Computed distance to the site's neighbours and change in volume per atom for point defects in crystals that contain sulfur

We calculated the distance to the site's neighbours and change in volume per atom of 19 point defects in crystals that contain sulfur with LDA, using Quantum ESPRESSO 7.5. The results are given in the table.

```
crystal,crystal structure,defect,mean distance to neighbours (Å),change in volume (%)
MoSeS,P-6m2,12.5% N,1.9916,-1.5
Hg4TeSe2S,Amm2,12.5% Cu,2.4158,-5.0
ZnCd3S4,P3m1,"25% P, −2.4% biaxial strain in the (0001) plane",2.4489,1.3
TaS2,P6_3/mmc,25% Cl,2.4833,1.0
RhSbS,P2_13,12.5% Cl,2.5252,1.1
Mo4Se5S3,Pm,20% As,2.5255,-1.9
CdS,rock salt,"Mn-doped, cell of 32 atoms",2.5501,-1.0
Cd4Se3S,Cm,8.33% As,2.5520,-0.2
KMo3S3,P6_3/m,16.7% W,2.5944,0.2
In2SeS,P-6m2,25% Hg,2.6170,-1.9
HgPbTeS,R3m,"Zn-doped, cell of 32 atoms",2.6184,-1.4
PtSn2Se5S,Cm,20% As,2.6348,-5.5
Sn4SeS7,R3m,"As-doped, cell of 24 atoms",2.7050,-0.1
Zr2SeS3,P3m1,16.7% As,2.7163,-0.5
HgS,zinc blende,12.5% Pb,2.7298,3.9
Ge2SeS,R3m,12.5% Cu,2.7393,-2.1
Pb4Te2SeS,R3m,25% Al,2.7583,-8.8
Sn2Se3S,P-3m1,16.7% Cl,2.8078,-0.4
Hg6TeSe3S2,P3m1,"Br-doped, cell of 48 atoms",2.9160,1.4
```

- Br-doped Hg6TeSe3S2 has the largest distance to the site's neighbours, at 2.9160 Å, and MoSeS with 12.5% N the smallest, at 1.9916 Å.
- We find no clear link between the change in volume per atom and the distance to the site's neighbours here.
- The mean distance to the site's neighbours is 2.3705 Å over the 3 crystals that contain molybdenum and 2.6386 Å over the remaining ones.